The table lists the Fermi velocity and density of states near the Fermi level of 6 crystals that contain carbon, calculated with RPBE in Elk 10.4.9. The atomic positions and cell shapes come from an earlier relaxation with PBEsol.

| crystal | structure | mean Fermi velocity (×10⁵ m/s) | DOS within 0.2 eV of the Fermi level (states/eV per atom) |
|---|---|---|---|
| TaNbC2 | P-6m2 | 3.55 | 0.811 |
| NiPbC | half-Heusler | 5.36 | 0.544 |
| TiTaC2 | P4/mmm | 6.93 | 0.294 |
| NiSiC | half-Heusler | 4.81 | 0.288 |
| ZrTaC2 | P4/mmm | 7.59 | 0.281 |
| HfTaC2 | P4/mmm | 8.08 | 0.264 |

No crystal in the table exceeds TaNbC2 in density of states near the Fermi level (0.811 states/eV per atom), and none falls below HfTaC2 (0.264 states/eV per atom). Crystals with a higher density of states near the Fermi level tend to have a lower Fermi velocity.

An exception is NiPbC: its density of states near the Fermi level is higher than that of NiSiC (0.544 states/eV per atom against 0.288 states/eV per atom), yet its Fermi velocity is higher (5.36 ×10⁵ m/s against 4.81 ×10⁵ m/s). Values of density of states near the Fermi level along a group: TiTaC2 0.294 states/eV per atom, ZrTaC2 0.281 states/eV per atom, HfTaC2 0.264 states/eV per atom. Each step down the group reduces the density of states near the Fermi level.